Each row gives the lattice parameter a and minimum optical phonon frequency of one of 9 crystals of the Cu3Au type, as calculated with MACE-MPA-0 in MACE.

```
crystal   a (Å)  min. optical phonon at Γ (cm⁻¹)
InSn3    4.7891                             25.9
CaIn3    4.7299                             65.3
NiW3     3.8807                             96.0
Cu3Au    3.7889                            109.8
NiPt3    3.8817                            109.9
TaIr3    3.9249                            121.0
Fe3Pd    3.7319                            125.5
MnCu3    3.7038                            147.4
AlFe3    3.6187                            176.4
```

Minimum optical phonon frequency and lattice parameter a tend to move in opposite directions in this table. TaIr3 and NiW3 do not fit. The minimum optical phonon frequency is higher for TaIr3 (121.0 cm⁻¹ against 96.0 cm⁻¹), while the lattice parameter a of TaIr3 is larger (3.9249 Å against 3.8807 Å). The highest minimum optical phonon frequency in the table belongs to AlFe3 (176.4 cm⁻¹), the lowest to InSn3 (25.9 cm⁻¹).